A comparison of electron affinity, band gap and ionisation energy across films with (110) faces

This section turns to 11 films with (110) faces, whose electron affinity, band gap and ionisation energy were computed with HSE06@PBE as implemented in GPAW 26.7.0 and are listed in the table that follows. The calculations start from crystal structures that had already been relaxed with PBEsol.

| crystal | crystal structure | film | electron affinity (eV) | band gap (eV) | ionisation energy (eV) |
|---|---|---|---|---|---|
| NaBr(110) | rock salt | 4.2 Å | 2.052 | 5.0 | 7.1 |
| SnO2(110) | rutile | 16.8 Å | 6.502 | 2.2 | 8.7 |
| TaGaO4(110) | I4_1/amd | 4.5 Å | 5.033 | 4.2 | 9.2 |
| CsBrF(110) | I4/mmm | 9.1 Å | 2.703 | 3.9 | 6.6 |
| CsF(110) | rock salt | 12.6 Å | 0.647 | 6.2 | 6.8 |
| KF(110) | rock salt | 5.6 Å | 0.882 | 6.4 | 7.3 |
| GaSb(110) | zinc blende | 13.0 Å | 3.784 | 0.9 | 4.7 |
| SiC(110) | zinc blende | 9.3 Å, H-capped | 2.729 | 3.0 | 5.7 |
| AlSb(110) | zinc blende | 13.1 Å | 3.971 | 1.2 | 5.1 |
| ZnS(110) | zinc blende | 13.3 Å | 3.298 | 3.6 | 6.9 |
| Si(110) | C2/m | 13.9 Å, H-capped | 3.407 | 1.6 | 5.0 |

Of all the crystals listed, SnO2(110) shows the largest electron affinity (6.502 eV), while the smallest electron affinity belongs to CsF(110) (0.647 eV). In most cases, a crystal whose electron affinity is larger than that of another has the smaller band gap of the two, though some pairs depart from this pattern. An exception can be seen in SnO2(110) compared with GaSb(110), since SnO2(110) has a larger electron affinity (6.502 eV as opposed to 3.784 eV) but a larger band gap (2.2 eV as opposed to 0.9 eV). Taken as a group, the 3 crystals that contain fluorine show a mean electron affinity of 1.411 eV, compared with 3.847 eV for the others.